# Shear modulus, mean nearest-neighbour distance and longitudinal speed of sound of crystals of two elements

The table below gives the shear modulus, mean nearest-neighbour distance and longitudinal speed of sound for 13 crystals of two elements. All numbers come from rSCAN calculations run in GPAW.

| crystal | structure | shear modulus (GPa) | mean nearest-neighbour distance (Å) | longitudinal speed of sound (km/s) |
|---|---|---|---|---|
| AlN | rock salt | 241 | 2.019 | 12.05 |
| AlNi | CsCl type | 79 | 2.480 | 6.82 |
| GaP | R-3m | 56 | 2.297 | 6.24 |
| BaS | rock salt | 26 | 3.217 | 4.35 |
| BaCl2 | fluorite | 13 | 3.182 | 3.78 |
| LaZn | CsCl type | 27 | 3.249 | 3.64 |
| PbSe | rock salt | 30 | 3.087 | 3.36 |
| BaTe | rock salt | 18 | 3.538 | 3.30 |
| PbTe | rock salt | 26 | 3.266 | 3.11 |
| RbBr | rock salt | 7 | 3.458 | 2.65 |
| TlCl | rock salt | 7 | 3.204 | 2.29 |
| TlBr | rock salt | 6 | 3.333 | 2.11 |
| TlI | rock salt | 6 | 3.520 | 1.98 |

The table spans values of the longitudinal speed of sound from 1.98 km/s to 12.05 km/s. The top value is found for AlN. The bottom value is found for TlI. Most crystals with a higher shear modulus also show a higher longitudinal speed of sound. This does not have to hold for every pair. The trend does not hold for PbSe and BaS. PbSe has a shear modulus of 30 GPa, while BaS has 26 GPa. However, PbSe has a longitudinal speed of sound of 3.36 km/s, which is lower than the 4.35 km/s of BaS. Another case is PbTe compared with BaCl2. Here PbTe has 26 GPa for the shear modulus and BaCl2 has 13 GPa. For the longitudinal speed of sound, the value of PbTe is 3.11 km/s and that of BaCl2 is 3.78 km/s. This means that PbTe has the higher shear modulus but a lower longitudinal speed of sound.